The values below were calculated, not measured. They cover band gaps for 12 crystals that contain chlorine and were obtained with PBEsol in FLEUR. These calculations used structures relaxed previously with r2SCAN. The mean atomic mass needed no calculation beyond the formula.

| crystal | band gap (eV) | mean atomic mass (u) |
|---|---|---|
| Rb6Br5Cl (C2/m) | 3.99 | 79.0 |
| Ta2Cl (C2/m) | 0.00 | 132.4 |
| Ba2PCl (R-3m) | 1.14 | 85.3 |
| LiCl (rock salt) | 6.25 | 21.2 |
| LaCl3 (P6_3/m) | 3.77 | 61.3 |
| CsCuCl2 (P4/nmm) | 1.35 | 66.8 |
| CaCl2 (Pbcn) | 5.49 | 37.0 |
| Sr2Cl2O (Cmmm) | 3.36 | 52.4 |
| Pt2NCl (P-4m2) | 0.00 | 109.9 |
| Ba2NCl (R-3m) | 0.99 | 81.0 |
| Cu2HgCl4 (I-42m) | 0.00 | 67.1 |
| Rb12IBr10Cl (C2/m) | 3.62 | 82.8 |

Where the mean atomic mass was higher, the band gap was mostly smaller. Rb6Br5Cl and Sr2Cl2O did not fit the tendency. Rb6Br5Cl had the higher mean atomic mass, 79.0 u against 52.4 u, and still the larger band gap, 3.99 eV against 3.36 eV. The tendency also failed for Ba2PCl compared with Cu2HgCl4: the mean atomic mass was 85.3 u for Ba2PCl and 67.1 u for Cu2HgCl4, so Ba2PCl had the higher mean atomic mass, but the band gap of Ba2PCl (1.14 eV) was larger than that of Cu2HgCl4 (0.00 eV).